Listed: 8 crystals of space group Cm that contain arsenic, with their density and formation energy from PBE calculations in VASP 6.6.1. No calculation is needed for the mean atomic mass, which follows from the formula.

```
crystal,density (g/cm³),formation energy (eV/atom),mean atomic mass (u)
Ga2In4Sb3As3,5.332,-0.16,99
Ga4InSb2As3,5.235,-0.24,86
Al6Sb3AsP2,3.586,-0.33,55
TaNb3Sb2As2,9.080,-0.37,107
AlGa6As5P2,4.579,-0.38,63
Al3GaInAs3P2,3.899,-0.44,55
Al12SbAs2P9,2.753,-0.54,36
Sr2Sn2As3Cl3,4.208,-1.04,74
```

The density is highest for TaNb3Sb2As2 (9.080 g/cm³) and lowest for Al12SbAs2P9 (2.753 g/cm³). Crystals with a higher density mostly have a higher mean atomic mass as well.

AlGa6As5P2 and Sr2Sn2As3Cl3 go against this. AlGa6As5P2 has the higher density (4.579 g/cm³ against 4.208 g/cm³), yet its mean atomic mass is lower: 63 u against 74 u. Although the atoms of Sr2Sn2As3Cl3 are heavier than those of AlGa6As5P2, Sr2Sn2As3Cl3 is less dense. Its volume per atom is 29.35 Å³, compared with 22.85 Å³ for AlGa6As5P2, and this difference more than compensates for the greater mass. The 4 crystals that contain phosphorus have a mean density of 3.704 g/cm³, the others one of 5.964 g/cm³. With PBE, volumes tend to come out slightly large, which makes the densities slightly too low. The calculations say nothing about whether every one of these crystals can be made. Some have only been described on paper.